### On the effective electron mass and density of crystals that contain hafnium

We consider here 9 crystals that contain hafnium, whose effective electron mass and density were computed with PBEsol in VASP and are listed in the table that follows.

| crystal | structure | electron mass (mₑ) | density (g/cm³) |
|---|---|---|---|
| Mg4HfTiS8 | P222_1 | 1.06 | 3.4 |
| Hf3SnO8 | P3m1 | 1.20 | 3.7 |
| HfAl2O5 | Cmcm | 0.42 | 5.9 |
| Zr2Hf2SiGe3O16 | P-4m2 | 0.59 | 6.3 |
| Ba4Zr3HfO12 | Im-3m | 0.47 | 6.8 |
| HfTiGeO6 | Imm2 | 0.59 | 7.6 |
| CaHf2SnO6 | Amm2 | 0.77 | 7.6 |
| Ba4ZrHfPb2O12 | I4/mmm | 0.20 | 7.8 |
| HfSnO4 | R-3m | 0.35 | 9.3 |

On the whole, crystals with a larger effective electron mass have a lower density, though the tendency is not without exceptions. Compare CaHf2SnO6 with HfAl2O5: the effective electron mass is larger for CaHf2SnO6 (0.77 mₑ, against 0.42 mₑ), whereas the density is higher (7.6 g/cm³, against 5.9 g/cm³). Of the crystals in the table, HfSnO4 has the highest density, at 9.3 g/cm³, and Mg4HfTiS8 the lowest, at 3.4 g/cm³.